Computed band gap, ionisation energy and mean nearest-neighbour distance of films with (100) faces

The table lists 11 films with (100) faces together with their band gap, ionisation energy and mean nearest-neighbour distance, calculated with r2SCAN in VASP.

```
crystal        crystal structure    film  band gap (eV)  ionisation energy (eV)  mean nearest-neighbour distance (Å)
BaCdAsF(100)              P4/nmm   6.6 Å            0.9                   3.606                               2.6089
HfSnO4(100)                 Cmmm   6.7 Å            2.3                   7.995                               1.9968
In2AsN(100)               Pmn2_1   7.8 Å            1.0                   5.322                               2.2299
RbKS3(100)                Cmc2_1   7.4 Å            2.0                   4.707                               2.5121
HfO2(100)                 Pca2_1   7.8 Å            4.6                   7.455                               1.9866
ZrSe2(100)                Pca2_1  13.3 Å            1.1                   4.345                               2.6038
Cd2TeSe(100)              Pmn2_1   4.4 Å            2.6                   5.971                               2.6331
AlGa4As5(100)               Imm2   8.1 Å            1.4                   5.299                               2.4332
SrAgSF(100)               P4/nmm   8.1 Å            1.3                   3.948                               2.4642
Sc3Al2N5(100)               C2/m  17.6 Å            1.2                   4.103                               2.0498
TlS(100)                  I4/mcm   3.8 Å            1.4                   5.714                               2.7286
```

A higher ionisation energy goes, as a rule, with a larger band gap. Of In2AsN(100) and SrAgSF(100), it is In2AsN(100) that has the higher ionisation energy (5.322 eV, against 3.948 eV for SrAgSF(100)). Its band gap, however, is smaller: 1.0 eV against 1.3 eV. Of the crystals listed, 3 contain arsenic. Their mean band gap is 1.1 eV, while that of the others is 2.1 eV. The largest band gap in the table belongs to HfO2(100), with 4.6 eV, and the smallest to BaCdAsF(100), with 0.9 eV.